# Shear modulus, volume per atom and density of crystals that contain indium

The values of shear modulus, volume per atom and density in this table are calculated, not measured. They come from r2SCAN+D3(BJ) runs in VASP for 9 crystals that contain indium.

```
crystal       structure  shear modulus (GPa)  volume per atom (Å³)  density (g/cm³)
InN            wurtzite                 56.6                  15.5              6.9
AlGaIn2P4          P3m1                 41.9                  22.7              4.1
Al3InSb2As2        Amm2                 34.2                  27.0              4.5
LaIn3        Cu3Au type                 32.9                  26.6              7.6
In3SbAsP           Imm2                 27.5                  29.2              5.4
GaInSe2             R3m                 19.9                  27.0              5.3
Al3InSe4             Cm                 17.7                  25.9              4.1
In4TeSeS2          P3m1                 15.6                  29.4              5.2
InTe           P6_3/mmc                 12.8                  36.1              5.6
```

A higher shear modulus usually goes with a smaller volume per atom here. This is a tendency, not a strict rule. Compare Al3InSb2As2 with Al3InSe4. The shear modulus of Al3InSb2As2 is higher, at 34.2 GPa versus 17.7 GPa. Its volume per atom, at 27.0 Å³ versus 25.9 Å³, is larger all the same. The mean shear modulus is 17.7 GPa for the 3 crystals that contain selenium. It is 34.3 GPa for the remaining ones. InN has the highest shear modulus in the table, at 56.6 GPa. InTe has the lowest, at 12.8 GPa.